Listed below are 10 sheets that contain sulfur. Their ionisation energy, minimum direct gap and electron affinity were calculated in SIESTA 5.4.2 with optB88-vdW. Prior structure relaxation: PBE+D3(BJ).

```
crystal,form,ionisation energy (eV),minimum direct gap (eV),electron affinity (eV)
WMo2S6,single layer,6.1,1.72,4.415
GaS,2 layers,6.1,2.20,3.888
SnP2S6,single layer,6.2,1.24,4.917
In2SeS,single layer,6.3,1.84,4.574
ZrSnS4,single layer,6.6,0.79,6.396
Pt2Se3S,single layer,5.0,0.77,4.717
SnS2,2 layers,6.8,1.68,5.394
Zr3HfS8,2 layers,6.4,0.98,5.440
HfS3,2 layers,6.0,1.12,4.935
MoSeS,single layer,5.8,1.61,4.191
```

Crystals with a larger electron affinity mostly have a smaller minimum direct gap. Against the trend, SnS2 has a larger electron affinity than Pt2Se3S, 5.394 eV against 4.717 eV, while its minimum direct gap of 1.68 eV is larger than the 0.77 eV of Pt2Se3S. In2SeS and MoSeS are a further exception: In2SeS has the larger electron affinity (4.574 eV against 4.191 eV), yet its minimum direct gap is larger (1.84 eV against 1.61 eV). The largest minimum direct gap belongs to GaS at 2.20 eV, the smallest minimum direct gap to Pt2Se3S at 0.77 eV.